# On the shear modulus, transverse speed of sound, maximum zone-centre phonon frequency without LO shift and Poisson's ratio of crystals of four elements

Set out below are the shear modulus, transverse speed of sound, maximum zone-centre phonon frequency without LO shift and Poisson's ratio of 20 crystals of four elements. Every value was calculated with SevenNet, using SevenNet-0.

```
crystal      structure  shear modulus (GPa)  transverse speed of sound (km/s)  max. phonon at Γ, no LO shift (cm⁻¹)  Poisson's ratio
Nb2VCN2          P-3m1                   76                               3.2                                 555.1           0.3831
HfTiMo2Si8          P2                   53                               2.9                                 340.4           0.3640
HfTi2WO8          C2/m                   59                               2.9                                 677.3           0.3622
Y3Al3In2N8          Cm                   39                               2.9                                 703.1           0.3546
NbMnAlCo         F-43m                   57                               2.8                                 280.7           0.3615
LuScAl2S6       P2_1/c                   30                               2.8                                 406.7           0.3143
Al4CoNi2Ru        R-3m                   46                               2.7                                 283.6           0.3784
MgCdW2O8            P2                   45                               2.5                                 845.6           0.3359
YSc2InO6            Cm                   30                               2.5                                 645.1           0.3896
Sc2InBiO6           Cm                   40                               2.5                                 612.0           0.3419
Zr2HfNbO8           Cm                   28                               2.2                                 624.5           0.4127
AlGa2SbAs2        P3m1                   22                               2.2                                 280.9           0.3156
Zr3WSi2Ge2          Pm                   36                               2.1                                 347.5           0.3921
La2LuY3O9         P3m1                   26                               2.0                                 546.3           0.4050
Co2Cu4PtRu        P4mm                   40                               1.9                                 251.3           0.3909
FeRuBi2O6           R3                   27                               1.8                                 507.6           0.3551
Sc2GaInSe6          R3                   15                               1.7                                 217.0           0.3865
MnPb3Te2Se2         Pm                   15                               1.4                                 177.9           0.3084
Al8NiCuIr2        C222                   12                               1.4                                 309.6           0.4433
Cs2LiLaI6        Fm-3m                    5                               1.1                                 143.3           0.3229
```

The transverse speed of sound is highest for Nb2VCN2, with 3.2 km/s, and lowest for Cs2LiLaI6, with 1.1 km/s. Taken as a whole, the table shows the transverse speed of sound increasing with the shear modulus, albeit not in every case. Compare Al4CoNi2Ru with Y3Al3In2N8: the shear modulus is higher for Al4CoNi2Ru (46 GPa, against 39 GPa), whereas the transverse speed of sound is lower (2.7 km/s, against 2.9 km/s). The tendency is also broken by Co2Cu4PtRu and LuScAl2S6. Of the two, Co2Cu4PtRu has the higher shear modulus, 40 GPa as against 30 GPa, while its transverse speed of sound (1.9 km/s) is nonetheless lower than that of LuScAl2S6 (2.8 km/s). Averaged over the 3 crystals that contain niobium, the transverse speed of sound is 2.7 km/s, compared with 2.2 km/s for the others.